## Crystals of space group P4mm: Fermi velocity, formation energy and density of states near the Fermi level

The table below gives the Fermi velocity, formation energy and density of states near the Fermi level of 9 crystals of space group P4mm, calculated with PBE in Quantum ESPRESSO. The mean atomic mass requires no calculation, being determined by the formula.

```
crystal	mean Fermi velocity (×10⁵ m/s)	formation energy (eV/atom)	mean atomic mass (u)	DOS within 0.2 eV of the Fermi level (states/eV per atom)
ZnNiRuSn	4.987	-0.06	86	0.41
NiRuSiGe	4.726	-0.28	65	0.36
PtRuSiGe	4.447	-0.29	99	0.40
PdRuSiGe	4.189	-0.32	77	0.38
TiAlNiRu	3.836	-0.65	59	0.38
NiPtRu2	3.670	0.02	114	1.25
ZrInFeAu	3.545	-0.19	115	0.57
TaAlCoRu	2.839	-0.48	92	0.56
MnCoPtRu	2.627	0.01	103	1.10
```

The densities of states near the Fermi level and Fermi velocities broadly run in opposite directions: crystals with a higher density of states near the Fermi level mostly show a lower Fermi velocity. The tendency does not hold for ZnNiRuSn and PdRuSiGe. Here the crystal with the higher density of states near the Fermi level, ZnNiRuSn (0.41 states/eV per atom against 0.38 states/eV per atom), has the higher Fermi velocity (4.987 ×10⁵ m/s against 4.189 ×10⁵ m/s).